We calculate the minimum direct gaps of 10 crystals with the zinc-blende structure with HSE06, using the unnamed code, and collect the results in the table below. We use crystal structures that were previously relaxed with PBEsol. We take the mean atomic mass from the formula, so it does not depend on the calculations.

```json
[
  {"crystal": "ZrC", "mean atomic mass (u)": 51.62, "minimum direct gap (eV)": 0.8},
  {"crystal": "HfC", "mean atomic mass (u)": 95.25, "minimum direct gap (eV)": 0.9},
  {"crystal": "TiC", "mean atomic mass (u)": 29.94, "minimum direct gap (eV)": 1.1},
  {"crystal": "SnC", "mean atomic mass (u)": 65.36, "minimum direct gap (eV)": 1.6},
  {"crystal": "CuCl", "mean atomic mass (u)": 49.50, "minimum direct gap (eV)": 2.5},
  {"crystal": "SiGe", "mean atomic mass (u)": 50.36, "minimum direct gap (eV)": 2.6},
  {"crystal": "GaP", "mean atomic mass (u)": 50.35, "minimum direct gap (eV)": 2.9},
  {"crystal": "AlP", "mean atomic mass (u)": 28.98, "minimum direct gap (eV)": 4.2},
  {"crystal": "MgO", "mean atomic mass (u)": 20.15, "minimum direct gap (eV)": 5.2},
  {"crystal": "SiC", "mean atomic mass (u)": 20.05, "minimum direct gap (eV)": 5.7}
]
```

A larger minimum direct gap largely goes together with a lower mean atomic mass, though not for every pair of crystals. SiGe departs from this trend: its minimum direct gap is larger than that of TiC (2.6 eV against 1.1 eV), yet its mean atomic mass is higher (50.36 u against 29.94 u).